**Crystals that contain oxygen: exciton binding energy and refractive index at 589 nm**

Using VASP 6.6.1 with G0W0+BSE, we calculated the exciton binding energy and refractive index at 589 nm of 6 crystals that contain oxygen. Here are the numbers. The geometries come from an earlier relaxation with HSE06. The mean atomic mass in the table comes straight from the formula, not from the calculations.

| crystal | structure | binding energy of the lowest direct exciton (eV) | refractive index at 589 nm | mean atomic mass (u) |
|---|---|---|---|---|
| Ti2SnPbO6 | I4mm | 0.4 | 2.4 | 51.8 |
| Li3BiO4 | I-43m | 0.8 | 2.1 | 36.7 |
| Li3NbO4 | I-43m | 1.3 | 2.0 | 22.2 |
| GeCO4 | I-4 | 1.6 | 1.7 | 24.8 |
| GeSnO4 | I-4 | 1.2 | 1.7 | 42.6 |
| TiGeO4 | I-4 | 2.3 | 1.6 | 30.7 |

As a rule of thumb for this table, the larger the exciton binding energy, the lower the refractive index at 589 nm, although the trend is not strict. The trend does not hold for Li3NbO4 and GeSnO4. The exciton binding energy is 1.3 eV for Li3NbO4 and 1.2 eV for GeSnO4, while the refractive index at 589 nm is 2.0 for Li3NbO4, which is higher than the 1.7 of GeSnO4. On average, the refractive index at 589 nm is 1.7 for the 3 crystals that contain germanium and 2.2 for all others.